### Lattice parameter c and band gap of crystals of space group R-3c that contain fluorine

Calculated values of lattice parameter c and band gap are given for 7 crystals of space group R-3c that contain fluorine. The calculations used PBE in VASP 6.6.1.

```
crystal,c (Å),band gap (eV)
VF3,13.519,0.0
NiF3,13.037,0.0
RhF3,13.767,0.8
InF3,14.627,4.0
GaF3,13.289,4.6
ScF3,14.098,6.1
AlF3,12.612,7.6
```

No clear link between the lattice parameter c and the band gap appears in these data. InF3 has the largest lattice parameter c (14.627 Å), while AlF3 has the smallest lattice parameter c (12.612 Å). Along the series AlF3 12.612 Å, GaF3 13.289 Å, InF3 14.627 Å, where one element moves down its group, the lattice parameter c rises at every step.